**Point defects in crystals that contain aluminium: maximum gap near the Fermi level and outward shift of the neighbours**

For 14 point defects in crystals that contain aluminium, the table gives the maximum gap near the Fermi level and outward shift of the neighbours that the unnamed code yields at the r2SCAN level.

```
crystal,crystal structure,defect,max. gap near the Fermi level (eV),mean outward shift of neighbours (Å)
MnAl2O4,spinel,"Al vacancy, cell of 55 atoms",3.1,0.28
InAlN2,I-42d,"N vacancy, cell of 31 atoms",1.9,0.19
YAlO3,R32,"Y vacancy, cell of 39 atoms",4.1,0.19
AlGaO3,R-3,"Ga vacancy, cell of 39 atoms",4.2,0.14
Li3Al2GaO6,C2/m,"Ga-on-Al antisite, cell of 48 atoms",6.0,0.06
Al2GaN3,Cmc2_1,"Ga-on-Al antisite (site 2 of 2), cell of 48 atoms",3.8,0.05
Al2Ga4As3P3,P1,"Ga-on-Al antisite (next to 1 As and 3 P), cell of 36 atoms",1.7,0.00
Al5HO8,P6_3mc,"O vacancy (site 2 of 4), cell of 27 atoms",3.5,-0.03
Al3Ga5N8,P3m1,"Al-on-Ga antisite (site 5 of 5), cell of 48 atoms",3.0,-0.05
Al2InAs2P,P3m1,"P-on-As antisite (next to 3 Al and 1 In), cell of 54 atoms",1.8,-0.06
Sr3TaAl3Si2O14,P321,"O vacancy (next to 1 Al and 1 Ta), cell of 45 atoms",2.5,-0.09
Zn3AlInO6,R3m,"O vacancy (site 6 of 6), cell of 32 atoms",1.5,-0.12
AlIn6As7,Cm,"As vacancy (site 2 of 7), cell of 27 atoms",0.4,-0.22
Al3Ga2InTe6,–,"Te vacancy (next to 3 Al), sheet, cell of 35 atoms",0.8,-0.33
```

- The outward shift of the neighbours reaches its maximum for the Al vacancy in MnAl2O4 (0.28 Å) and its minimum for the Te vacancy in Al3Ga2InTe6 (−0.33 Å).
- A larger maximum gap near the Fermi level tends to go with a larger outward shift of the neighbours in this set.
- One exception involves the Ga-on-Al antisite in Li3Al2GaO6 and the Al vacancy in MnAl2O4. The maximum gap near the Fermi level of the Ga-on-Al antisite in Li3Al2GaO6 is larger (6.0 eV against 3.1 eV), but its outward shift of the neighbours is smaller (0.06 Å against 0.28 Å).
- Splitting the table, we find a mean outward shift of the neighbours of −0.11 Å for the 5 crystals that contain indium and of 0.06 Å for all others.